# Calculated density and mean nearest-neighbour distance of crystals that contain oxygen

This table gives the density and mean nearest-neighbour distance for 14 crystals that contain oxygen. The values come from calculations with LDA, done in GPAW 26.7.0.

```
crystal     structure  density (g/cm³)  mean nearest-neighbour distance (Å)
WO2            rutile             11.2                                1.944
Ru2Bi2O7        Fd-3m              9.3                                2.021
Ba2PbO4        I4/mmm              7.6                                2.245
TiPbO4           Cmmm              7.5                                1.978
HfGeO3            R3m              7.3                                1.980
SnO2           rutile              7.1                                2.037
Cu2O            Pn-3m              6.5                                1.812
CdTiO3            R-3              6.1                                1.932
SrLaTiAlO6      F-43m              6.0                                2.044
LiCoO2           R-3m              5.3                                1.937
LiSbO2           P4mm              4.8                                1.969
ScNbSiGeO8      I-4m2              4.8                                1.745
MgZnO2         Pmn2_1              4.5                                1.940
LiScO2       I4_1/amd              3.6                                2.074
```

- At the top of the range in density stands WO2, with 11.2 g/cm³. At the bottom stands LiScO2, with 3.6 g/cm³.
- The data give no clear trend between the mean nearest-neighbour distance and the density.
- Among the crystals, 3 contain lithium. Their mean density is 4.6 g/cm³, against 7.1 g/cm³ for the rest.
- For WO2 and CdTiO3, the mean nearest-neighbour distance is nearly the same, 1.944 Å against 1.932 Å. The density differs clearly, 11.2 g/cm³ against 6.1 g/cm³.